A table of shear modulus, bulk modulus and effective hole mass for crystals that contain oxygen

The table below lists the shear modulus, bulk modulus and effective hole mass of 9 crystals that contain oxygen, calculated with r2SCAN+D3(BJ)-ATM in the unnamed plane-wave code.

```
crystal,structure,shear modulus (GPa),bulk modulus (GPa),hole mass (mₑ)
LaSc2BiO6,R3,68.49,130,5.79
AlInO3,R3c,110.27,194,2.77
TiSiO4,P-42_1m,158.63,270,1.83
LiAuO,I4/mmm,26.47,82,1.73
Si3SnO8,Immm,163.36,277,1.34
LaTaSi2O8,I-4m2,73.86,202,1.24
ScAlO3,R3c,111.41,198,1.11
La2YAl3O9,P-3m1,145.77,218,0.86
MgZn3Cd2O6,P31m,31.20,130,0.60
```

Start with the extremes: the effective hole mass is largest for LaSc2BiO6, at 5.79 mₑ, and smallest for MgZn3Cd2O6, at 0.60 mₑ. Compare the effective hole mass and bulk modulus columns: no clear pattern links them.